For this sheet I ran PET-MAD-S 1.6 calculations in UPET 0.3.1 on 16 crystals that contain tungsten. The table gives the resulting bulk modulus and Poisson's ratio.

```
crystal	structure	bulk modulus (GPa)	Poisson's ratio
TaW2N3	R32	312	0.2948
WP	I4_1md	253	0.3069
ReW7	P-4m2	251	0.2843
NbWCO	Pmma	241	0.3424
Hf2NbWO8	P1	216	0.3260
ZrCu2WO6	R-3	210	0.3553
Na2TiWO6	P4/mmm	175	0.2563
NbW	Cmmm	174	0.3226
TaNbW2S5O3	Cm	166	0.3156
W2S3O3	Fmmm	158	0.3307
WMoAs2P2	Cm	152	0.2180
Nb3W2	Fmmm	150	0.3300
Nb4WMo3	I4/mmm	150	0.3246
WSO6	R-3	128	0.1018
ZrWSe4	Pc	90	0.3415
BaW2S6	C2/m	54	0.3402
```

I looked for a connection between the bulk modulus and the Poisson's ratio but see none that is clear. For WMoAs2P2 the bulk modulus is 152 GPa, for Nb4WMo3 it is 150 GPa, nearly the same value. The Poisson's ratio, in contrast, is 0.2180 for WMoAs2P2 and 0.3246 for Nb4WMo3.

I average the bulk modulus separately: 126 GPa for the 4 crystals that contain sulfur, and 198 GPa for the rest. I find the highest bulk modulus for TaW2N3 (312 GPa) and the lowest for BaW2S6 (54 GPa).